For 8 crystals that contain gallium, the volume per atom and Poisson's ratio were calculated with SevenNet-0+D3(BJ) using SevenNet 0.13.0, and the results are given in the following table.

```
crystal       structure  volume per atom (Å³)  Poisson's ratio
GaN            wurtzite                 11.52             0.30
Ga2SeS            P-6m2                 22.88             0.29
Y4AlGaIn4N10       P2/m                 12.60             0.33
Ga3InS4            P3m1                 22.63             0.30
Al2Ga2InP5         Imm2                 21.14             0.35
GaBP2O8             P-4                 12.31             0.19
Al3Ga4As7            C2                 22.84             0.31
MgZnGa4O8         F-43m                 10.60             0.33
```

The Poisson's ratio ranged from 0.19 for GaBP2O8 to 0.35 for Al2Ga2InP5. Within this table, the Poisson's ratio showed no consistent dependence on the volume per atom. For the 3 crystals in the table that contain aluminium, the Poisson's ratio averaged 0.33. The remaining crystals averaged 0.28. Calculations of this type could not tell whether each of the crystals was possible to make, and a number of them existed only on paper.